# Crystals of space group F-43m: elastic constant C44, volume per atom and elastic constant C12

For 12 crystals of space group F-43m, we calculated the elastic constant C44, volume per atom and elastic constant C12. The calculations used MACE-MPA-0 and were carried out in MACE.

<table>
<tr><th>crystal</th><th>C44 (GPa)</th><th>volume per atom (Å³)</th><th>C12 (GPa)</th></tr>
<tr><td>LiLu4AlS8</td><td>31</td><td>22.980</td><td>42.62</td></tr>
<tr><td>V4InAuSe8</td><td>18</td><td>22.646</td><td>60.03</td></tr>
<tr><td>Al4FeHgSe8</td><td>36</td><td>22.581</td><td>57.17</td></tr>
<tr><td>TiNbCu4</td><td>58</td><td>13.928</td><td>109.10</td></tr>
<tr><td>MgIn4CdO8</td><td>64</td><td>13.843</td><td>101.86</td></tr>
<tr><td>Cd4SiSnO8</td><td>37</td><td>13.284</td><td>102.46</td></tr>
<tr><td>CoNi2Sn</td><td>96</td><td>12.961</td><td>176.19</td></tr>
<tr><td>TaNbCo4</td><td>84</td><td>12.764</td><td>195.20</td></tr>
<tr><td>FeNi2Rh</td><td>125</td><td>12.322</td><td>214.99</td></tr>
<tr><td>TaAlCo4</td><td>84</td><td>12.137</td><td>173.03</td></tr>
<tr><td>LiScIr4O8</td><td>0</td><td>11.776</td><td>119.55</td></tr>
<tr><td>CaMgAl4O8</td><td>96</td><td>10.403</td><td>144.75</td></tr>
</table>

Of all the crystals here, FeNi2Rh has the highest elastic constant C44, at 125 GPa. LiScIr4O8 has the lowest, at 0 GPa. Crystals with a higher elastic constant C12 tend to have a higher elastic constant C44 as well. Compare LiScIr4O8 with Al4FeHgSe8. The elastic constant C12 is 119.55 GPa for LiScIr4O8 and 57.17 GPa for Al4FeHgSe8. The elastic constant C44 is 0 GPa for LiScIr4O8 and 36 GPa for Al4FeHgSe8. So LiScIr4O8 has the higher elastic constant C12 but the lower elastic constant C44. Split the table in two. The 3 crystals that contain cobalt average 88 GPa in elastic constant C44, and the remaining ones average 52 GPa.